Listed below are 10 crystals that contain aluminium with their volume per atom and density. These are calculated values, obtained with revPBE+D3(BJ) in VASP. The mean atomic mass follows from the formula alone and was not calculated.

| crystal | structure | mean atomic mass (u) | volume per atom (Å³) | density (g/cm³) |
|---|---|---|---|---|
| ScAl3 | Cu3Au type | 31.48 | 16.3 | 3.21 |
| AlN | zinc blende | 20.49 | 10.3 | 3.29 |
| AlN | wurtzite | 20.49 | 10.3 | 3.30 |
| Al2O3 | P-6m2 | 20.39 | 10.2 | 3.33 |
| AlN | rock salt | 20.49 | 8.1 | 4.21 |
| AlSn | WC type | 72.85 | 23.9 | 5.07 |
| AlFe | CsCl type | 41.41 | 11.3 | 6.07 |
| AlNi | CsCl type | 42.84 | 11.4 | 6.22 |
| AlNi3 | Cu3Au type | 50.77 | 10.8 | 7.83 |
| AlRu | CsCl type | 64.03 | 12.9 | 8.22 |

The mean atomic mass and the volume per atom tend to rise together: crystals with a higher mean atomic mass mostly show a larger volume per atom. An exception can be seen in AlNi3, whose mean atomic mass (50.77 u) is higher than that of ScAl3 (31.48 u), while its volume per atom (10.8 Å³) is smaller than that of ScAl3 (16.3 Å³). The largest volume per atom belongs to AlSn (23.9 Å³), and the smallest volume per atom to AlN (rock salt) (8.1 Å³). The mean volume per atom is 9.6 Å³ for the 3 crystals that contain nitrogen, against 13.8 Å³ for the rest.